### Results for crystals of space group I4/mmm: volume per atom, density and formation energy

Below are calculated values of the volume per atom, density and formation energy for 9 crystals of space group I4/mmm. The method is revPBE, and the program is SIESTA 5.4.2. The mean atomic mass depends only on the formula, not on the calculations. Volumes from revPBE are usually slightly too large. So the densities come out slightly too low.

```
crystal,volume per atom (Å³),density (g/cm³),formation energy (eV/atom),mean atomic mass (u)
In3Sn,29.1,6.6,0.026,115.79
W3Mo2,16.2,15.2,-0.003,148.68
BaRu2P2,20.5,6.5,-0.964,80.28
BaRu2As2,22.4,7.3,-0.665,97.86
Sr3Hf2O7,15.3,6.6,-3.228,60.99
InSn3,29.2,6.7,0.067,117.74
Ti2W3,16.7,12.9,0.010,129.45
Nb2W3,17.1,14.4,-0.045,147.47
BaPd2As2,22.6,7.3,-0.785,100.00
```

- The density ranges from 6.5 g/cm³ for BaRu2P2 to 15.2 g/cm³ for W3Mo2.
- In most cases, a higher density goes with a higher mean atomic mass.
- Compare BaRu2As2 with In3Sn. The density is higher for BaRu2As2 (7.3 g/cm³) than for In3Sn (6.6 g/cm³). Still, the mean atomic mass of BaRu2As2 is lower, at 97.86 u against 115.79 u.
- In3Sn has the heavier atoms, yet it is the less dense of the two. The reason is the volume per atom, 29.1 Å³ for In3Sn and 22.4 Å³ for BaRu2As2. The extra room more than makes up for the extra mass.
- Among the crystals, 3 contain tungsten. Their mean density is 14.2 g/cm³, against 6.8 g/cm³ for the rest.